Surface energy and work function in films with (010) faces

We use Quantum ESPRESSO to calculate, with PBEsol, the surface energy and work function of 10 films with (010) faces. The table collects the results.

```
crystal        crystal structure    film  surface energy (J/m²)  work function (eV)
In2Au3Sb(010)               C2/m   7.9 Å                   0.39               4.220
TiGe2(010)                  Fddd   6.4 Å                   1.49               4.638
Ni2SiGe(010)              Pmn2_1  15.8 Å                   1.99               4.709
TiWSi4(010)                 Amm2   6.7 Å                   2.04               4.689
AlRu3(010)                  Immm   8.6 Å                   2.16               4.876
NbWSi4(010)               P2_1/m   9.1 Å                   2.37               4.165
WMo3(010)                   Immm   4.4 Å                   3.13               4.518
Ta2W3Mo(010)                Cmm2   4.5 Å                   3.14               4.695
NbW3(010)                   Cmmm   4.5 Å                   3.22               4.664
Ta3CN2(010)                 Amm2   9.2 Å                   3.50               4.481
```

Across the table, the work function and the surface energy vary without a clear pattern between them. On average, the surface energy is 2.78 J/m² for the 5 crystals that contain tungsten and 1.91 J/m² for the others. A similar work function does not guarantee a similar surface energy: TiGe2(010) and NbW3(010) give 4.638 eV and 4.664 eV, but 1.49 J/m² and 3.22 J/m².